# Overview of crystals of two elements with calculated density of states near the Fermi level and basal-plane product of resistivity and mean free path

The values in this table come from PBEsol calculations in the unnamed plane-wave code and cover the density of states near the Fermi level and basal-plane product of resistivity and mean free path of 13 crystals of two elements.

```
crystal  structure  DOS within 0.2 eV of the Fermi level (states/eV per atom)  basal-plane product of resistivity and mean free path (×10⁻¹⁶ Ω m²)
TiNb3       P4/mmm                                                      1.685                                                                4.292
AgPt2       I4/mmm                                                      1.200                                                                5.572
AgPt        P4/nmm                                                      0.873                                                                6.499
Cu3Pt        P-6m2                                                      0.349                                                                6.897
TaAu        P4/nmm                                                      0.984                                                                7.909
AgAu3        P-3m1                                                      0.283                                                                8.121
Au5Pd          R32                                                      0.315                                                                8.614
In2Cu       P4/mmm                                                      0.346                                                                9.513
TiAl        P4/nmm                                                      0.939                                                                9.684
NbCu      I4_1/amd                                                      1.096                                                               11.256
AlPt      I4_1/amd                                                      0.194                                                               12.200
CaIn2     P6_3/mmc                                                      0.169                                                               42.509
NbAs       WC type                                                      0.197                                                               67.312
```

NbAs has the largest basal-plane product of resistivity and mean free path in the table, at 67.312 ×10⁻¹⁶ Ω m², and TiNb3 the smallest, at 4.292 ×10⁻¹⁶ Ω m². Where the density of states near the Fermi level is higher, the basal-plane product of resistivity and mean free path is mostly smaller.

NbCu departs from this tendency: its density of states near the Fermi level is higher than that of Cu3Pt (1.096 states/eV per atom against 0.349 states/eV per atom), yet its basal-plane product of resistivity and mean free path is larger (11.256 ×10⁻¹⁶ Ω m² against 6.897 ×10⁻¹⁶ Ω m²). Another exception involves TiAl and AgAu3. The density of states near the Fermi level of TiAl is higher than that of AgAu3, at 0.939 states/eV per atom versus 0.283 states/eV per atom, but its basal-plane product of resistivity and mean free path of 9.684 ×10⁻¹⁶ Ω m² is larger than the 8.121 ×10⁻¹⁶ Ω m² of AgAu3. AlPt and NbAs have nearly the same density of states near the Fermi level (0.194 states/eV per atom and 0.197 states/eV per atom) but clearly different values of the basal-plane product of resistivity and mean free path (12.200 ×10⁻¹⁶ Ω m² and 67.312 ×10⁻¹⁶ Ω m²).